**Films with (11-20) faces that contain chlorine: band gap, electron affinity and surface energy**

This exercise uses 9 films with (11-20) faces that contain chlorine. Their band gap, electron affinity and surface energy come from calculations with PBEsol in GPAW 26.7.0.

```
crystal             crystal structure    film  band gap (eV)  electron affinity (eV)  surface energy (J/m²)
Li2HCl(11-20)                    R-3m   8.3 Å          3.427                     1.8                   0.35
Li2BrCl(11-20)                   P3m1  16.0 Å          5.125                     2.0                   0.19
Li4PCl(11-20)                    R-3m  10.5 Å          1.195                     2.8                   0.42
PbHCl(11-20)                 P6_3/mmc   3.9 Å          1.065                     3.8                   0.15
LiInAsCl(11-20)                   R3m   6.3 Å          1.040                     4.0                   0.46
Cs2TiBr3Cl3(11-20)                R3m   7.4 Å          1.889                     4.6                   0.09
Na3YCl6(11-20)                    R-3  10.5 Å          4.397                     2.6                   0.29
Cu2AsCl(11-20)                   P3m1   5.0 Å          0.257                     4.6                   0.22
Ca2SbCl(11-20)                   P3m1   6.9 Å          1.013                     2.9                   0.54
```

The band gap ranges from 0.257 eV for Cu2AsCl(11-20) to 5.125 eV for Li2BrCl(11-20). The band gap and the electron affinity mostly move in opposite ways. A crystal with a larger band gap usually has a smaller electron affinity. The trend has exceptions. One is Cs2TiBr3Cl3(11-20). Its band gap is 1.889 eV, above the 1.013 eV of Ca2SbCl(11-20). But its electron affinity, 4.6 eV, is larger than the 2.9 eV of Ca2SbCl(11-20).